For 9 crystals that contain lithium, we calculated the shear modulus, Debye temperature and longitudinal speed of sound with MACE-MPA-0 in MACE 0.3.16, and the results are gathered in the table below.

```
crystal                shear modulus (GPa)  elastic Debye temperature (K)  longitudinal speed of sound (km/s)
Na3LiCl4 (P-43m)                         4                            176                               3.917
LiHgAs3O6 (R3)                           8                            178                               2.915
LiInTeSe (P3m1)                         13                            175                               2.986
LiTbBi (half-Heusler)                   22                            184                               2.766
LiRePb2O6 (Fm-3m)                       25                            239                               3.528
LiCuH2 (I-42d)                          26                            447                               5.071
Li2TmIn (Heusler)                       31                            272                               3.844
Li5MoAs2N (P4/mmm)                      36                            419                               5.299
Li2GaInO4 (P2/m)                        59                            507                               5.899
```

There is a general tendency for the shear modulus to be higher in crystals whose Debye temperature is higher. Compare Na3LiCl4 with LiInTeSe. Although the Debye temperature of Na3LiCl4 (176 K) is higher than that of LiInTeSe (175 K), the shear modulus of Na3LiCl4 (4 GPa) is lower than that of LiInTeSe (13 GPa). The shear modulus ranges from 4 GPa for Na3LiCl4 up to 59 GPa for Li2GaInO4. If we separate out the 3 crystals that contain indium, their shear modulus averages 34 GPa. For the rest, the average is 20 GPa.